Density and mean nearest-neighbour distance in crystals of space group I4/mmm

Here are 16 crystals of space group I4/mmm, each with its density and mean nearest-neighbour distance. None of these numbers is measured. They come from r2SCAN+rVV10 calculations that I ran in VASP.

| crystal | density (g/cm³) | mean nearest-neighbour distance (Å) |
|---|---|---|
| TaW2 | 18.60 | 2.7439 |
| Hf2Au | 15.32 | 2.9507 |
| ZrAu2 | 14.46 | 2.9026 |
| PdBi2 | 11.74 | 2.9649 |
| V2W | 11.28 | 2.6241 |
| WSi2 | 9.93 | 2.5880 |
| CdCu2 | 9.37 | 2.5545 |
| YbNi2Ge2 | 9.24 | 2.4773 |
| TaSi2 | 9.07 | 2.6706 |
| HfCo2Si2 | 9.03 | 2.3423 |
| LaRu2As2 | 8.66 | 2.5996 |
| HgI | 7.65 | 2.7015 |
| ZrFe2Si2 | 6.37 | 2.3622 |
| MgSc2O4 | 3.95 | 1.8888 |
| TiH2 | 3.90 | 1.9064 |
| Ca3H2I4 | 3.05 | 2.6427 |

I see a general tendency for the density to be higher when the mean nearest-neighbour distance is larger. It is a tendency, not a law. The rule does not hold for Ca3H2I4 compared with HfCo2Si2. Its mean nearest-neighbour distance is larger (2.6427 Å versus 2.3423 Å), but its density is lower (3.05 g/cm³ versus 9.03 g/cm³). HgI and WSi2 also go against the trend. With 2.7015 Å, the mean nearest-neighbour distance of HgI is larger than the 2.5880 Å of WSi2, but its density is lower, at 7.65 g/cm³ compared with 9.93 g/cm³. On average, the density is 13.27 g/cm³ for the 3 crystals that contain tungsten and 8.60 g/cm³ for the rest.